The table below lists the net spin moment per atom, Fermi velocity and degree of spin polarisation near the Fermi level of 6 crystals of space group R-3m, calculated with PBEsol in the unnamed plane-wave code.

| crystal | net moment per atom (μB) | mean Fermi velocity (×10⁵ m/s) | degree of spin polarisation (%) |
|---|---|---|---|
| TaCrC2 | 0.399 | 3.88 | 27.0 |
| MgCrO2 | 0.545 | 3.06 | 26.7 |
| ErVC2 | 0.689 | 0.99 | 86.8 |
| ErNbC2 | 0.697 | 0.94 | 90.2 |
| ErZrC2 | 0.727 | 1.26 | 76.2 |
| MgFeO2 | 1.000 | 2.46 | 100.0 |

The net spin moment per atom ranges from 0.399 μB for TaCrC2 to 1.000 μB for MgFeO2. As a general tendency, rather than a rule, the crystals with a higher degree of spin polarisation near the Fermi level are also those with a larger net spin moment per atom. The tendency does not hold for TaCrC2 and MgCrO2. The degree of spin polarisation near the Fermi level is 27.0 % for TaCrC2 and 26.7 % for MgCrO2, but the net spin moment per atom of TaCrC2, 0.399 μB, is smaller than the 0.545 μB of MgCrO2.